Bulk modulus, shear modulus and elastic constant C33 across a set of crystals of space group P4mm

Using EAM in LAMMPS 22 Jul 2025, bulk modulus, shear modulus and elastic constant C33 were calculated for 13 crystals of space group P4mm, and the table gives the results.

<table>
<tr><th>crystal</th><th>bulk modulus (GPa)</th><th>shear modulus (GPa)</th><th>C33 (GPa)</th></tr>
<tr><td>Fe2Pd3Pt3</td><td>230.7</td><td>70</td><td>287.43</td></tr>
<tr><td>Co3Pd3Pt2</td><td>228.0</td><td>64</td><td>254.09</td></tr>
<tr><td>Ta5Co11</td><td>226.5</td><td>78</td><td>274.65</td></tr>
<tr><td>Co2PdPt</td><td>208.8</td><td>66</td><td>239.13</td></tr>
<tr><td>Fe5Co6CuPt2</td><td>202.7</td><td>70</td><td>241.05</td></tr>
<tr><td>FeCo2Ni4Pt</td><td>182.0</td><td>64</td><td>209.37</td></tr>
<tr><td>Au5Pd3</td><td>175.3</td><td>34</td><td>200.29</td></tr>
<tr><td>FeCoNiPt</td><td>174.4</td><td>47</td><td>167.41</td></tr>
<tr><td>FeCo2Pd</td><td>172.7</td><td>51</td><td>179.86</td></tr>
<tr><td>FeCo2Ni</td><td>160.6</td><td>58</td><td>186.47</td></tr>
<tr><td>Co3NiCu5Pt</td><td>152.2</td><td>60</td><td>194.27</td></tr>
<tr><td>Fe7CoNi5Pt</td><td>142.9</td><td>46</td><td>146.48</td></tr>
<tr><td>Mg3Ag13</td><td>88.5</td><td>22</td><td>102.95</td></tr>
</table>

The bulk modulus is highest for Fe2Pd3Pt3 (230.7 GPa) and lowest for Mg3Ag13 (88.5 GPa). On the whole, the crystals with a higher elastic constant C33 are also those with a higher bulk modulus, with some exceptions.

Compare Co3NiCu5Pt with FeCoNiPt: Co3NiCu5Pt has the higher elastic constant C33, 194.27 GPa against 167.41 GPa, and still its bulk modulus (152.2 GPa) is lower than that of FeCoNiPt (174.4 GPa). The 5 crystals that contain palladium have a mean bulk modulus of 203.1 GPa, the others one of 166.2 GPa.